## Results for elemental crystals: Drude plasma energy, volume per atom and product of resistivity and mean free path

This section turns to 14 elemental crystals, whose Drude plasma energy, volume per atom and product of resistivity and mean free path were computed with PBE as implemented in VASP and are listed in the table that follows.

| crystal | structure | Drude plasma energy (eV) | volume per atom (Å³) | resistivity × mean free path (×10⁻¹⁶ Ω m²) |
|---|---|---|---|---|
| Sr | hcp | 2.48 | 55.252 | 29.0 |
| Y | fcc | 4.16 | 32.320 | 10.7 |
| Mg | Cmcm | 7.69 | 22.874 | 9.7 |
| La | hcp | 4.79 | 37.675 | 9.2 |
| Ag | P6_3/mmc | 8.82 | 17.840 | 8.8 |
| La | bcc | 5.00 | 37.936 | 6.8 |
| Co | hcp | 6.33 | 10.827 | 6.2 |
| Zr | bcc | 6.33 | 22.858 | 5.7 |
| Ti | fcc | 5.76 | 17.350 | 5.5 |
| Al | P6/mmm | 12.60 | 17.154 | 4.9 |
| Re | fcc | 9.41 | 14.977 | 4.6 |
| Fe | fcc | 7.67 | 10.523 | 3.6 |
| Tc | fcc | 10.34 | 14.471 | 3.5 |
| Rh | fcc | 9.87 | 14.035 | 3.3 |

In most cases, a crystal whose volume per atom is larger than that of another also has the larger product of resistivity and mean free path of the two, though some pairs depart from this pattern. La (bcc) runs against this tendency: its volume per atom of 37.936 Å³ is larger than that of Mg (22.874 Å³), yet its product of resistivity and mean free path, 6.8 ×10⁻¹⁶ Ω m², is smaller than the 9.7 ×10⁻¹⁶ Ω m² found for Mg. Of all the crystals listed, Sr shows the largest volume per atom (55.252 Å³), while the smallest volume per atom belongs to Fe (10.523 Å³).

Volumes calculated with PBE tend to be slightly larger than measured ones, which makes the resulting densities slightly too low.